### Results for point defects in crystals that contain aluminium: defect formation energy and maximum shift of a host atom

For 19 point defects in crystals that contain aluminium, defect formation energy and maximum shift of a host atom were calculated with PET-MAD-S 1.6 in UPET. The table sums up what came out.

```
crystal,crystal structure,defect,defect formation energy (eV),max. shift of a host atom (Å)
AlIn3Sb4,P3m1,"Al interstitial, cell of 33 atoms",1.11,2.861
AlGaSbAs,R3m,"As-on-Ga antisite, cell of 28 atoms",1.68,0.086
Nb6AlGa,Pm-3,"Al vacancy, cell of 31 atoms",3.55,0.027
Al4SbAsP2,R3m,"P-on-Al antisite (next to 1 As and 3 Sb), cell of 32 atoms",1.66,0.081
AlGa3P4,Pmm2,"Al-on-Ga antisite (site 2 of 2), cell of 32 atoms",-0.42,0.004
Al5W,P6_322,"Al vacancy (site 1 of 3), cell of 35 atoms",1.47,0.107
Al3S4,Fd-3m,"S vacancy, cell of 55 atoms",-0.93,2.076
AlPtMo6,Pm-3,"Pt-on-Al antisite, cell of 32 atoms",1.20,0.024
Al6As5P,Cm,"As vacancy (site 1 of 5), cell of 23 atoms",4.22,0.561
Al6Cu5Rh,Pmmm,"Rh-on-Cu antisite (next to 8 Al, 5 Cu and 1 Rh), cell of 24 atoms",-2.10,0.054
AlGaInAs3,P3m1,"In-on-Al antisite, cell of 24 atoms",0.49,0.143
Al3Pd2,P-3m1,"Al-on-Pd antisite, cell of 30 atoms",0.07,0.186
BaAl4,I4/mmm,"Ba vacancy, +1.5% biaxial strain in the (001) plane, cell of 24 atoms",1.78,0.039
LaY3Al8,P-4m2,"La-on-Y antisite (next to 12 Al and 4 Y), cell of 24 atoms",0.18,0.044
Al3PN2,P3m1,"P-on-Al antisite (next to 3 N), cell of 24 atoms",5.03,0.514
Al6Cu,C2/m,"Cu-on-Al antisite (site 3 of 3), cell of 35 atoms",0.08,0.138
GaAlN2,P3m1,"Al interstitial, +2% biaxial strain in the (0001) plane, cell of 33 atoms",5.72,1.529
AlGa2In2As5,R3m,"In-on-Ga antisite (site 2 of 2), cell of 30 atoms",0.07,0.133
TiNbAlC,P-3m1,"Ti interstitial, cell of 33 atoms",2.75,1.753
```

Knowing the maximum shift of a host atom of a crystal here tells you little about its defect formation energy. All defects here are neutral. Energies refer to atoms exchanged with the pure elements.